# Table of formation energies for crystals that contain tungsten

Using GPAW 26.7.0 with r2SCAN, we calculated the formation energies of 10 crystals that contain tungsten. Here are the numbers. Unlike the other columns, the mean atomic mass is simply worked out from the formula.

| crystal | structure | mean atomic mass (u) | formation energy (eV/atom) |
|---|---|---|---|
| W3Mo | Cu3Au type | 161.87 | 0.536 |
| WAs2 | C2/m | 111.23 | -0.081 |
| HfNbW2Mo4 | P4/mmm | 127.86 | -0.082 |
| RhIrW2 | Pmma | 165.70 | -0.213 |
| WMoN | I-4m2 | 97.93 | -0.229 |
| W2MoN3 | P-6m2 | 84.28 | -0.264 |
| WMoN2 | Amm2 | 76.95 | -0.306 |
| TaW3Si8 | C2/m | 79.76 | -0.317 |
| V2WMoSi8 | Cmm2 | 50.53 | -0.383 |
| Zr2TiWSi4 | Pm | 65.81 | -0.626 |

As a rule of thumb for this table, the higher the formation energy, the higher the mean atomic mass, although the trend is not strict. For WAs2 against RhIrW2 it works the other way: the higher formation energy belongs to WAs2 (-0.081 eV/atom against -0.213 eV/atom), but the mean atomic mass of WAs2 is lower (111.23 u against 165.70 u). The formation energy is highest for W3Mo (0.536 eV/atom) and lowest for Zr2TiWSi4 (-0.626 eV/atom).